## Point defects in crystals that contain magnesium, calculated maximum atomic spin moment and maximum gap near the Fermi level

Using VASP 6.6.1 with HSE06, we computed the maximum atomic spin moment and maximum gap near the Fermi level of 7 point defects in crystals that contain magnesium. The table gives the values. The crystal structures had been relaxed with r2SCAN before these calculations.

```
crystal,crystal structure,defect,max. spin moment of an atom (μB),max. gap near the Fermi level (eV)
MgCdSe2,P3m1,"Mg vacancy, cell of 35 atoms",0.248,1.9
MgZn2O3,Pmm2,12.5% Ag,0.283,1.9
MgZn4S5,R3m,6.67% P,0.326,1.7
Mg2CdSe3,Cc,"As-doped, cell of 36 atoms",0.332,1.3
MgSe,wurtzite,"Sb-doped, cell of 48 atoms",0.444,1.5
MgCr4CoO8,F-43m,12.5% N,2.903,1.9
MgZnO2,Cm,"Mn-doped, cell of 36 atoms",4.499,2.5
```

In this table, the maximum atomic spin moment and the maximum gap near the Fermi level showed no clear relation to each other. The mean maximum gap near the Fermi level was 2.1 eV among the 3 crystals that contain oxygen and 1.6 eV among the rest.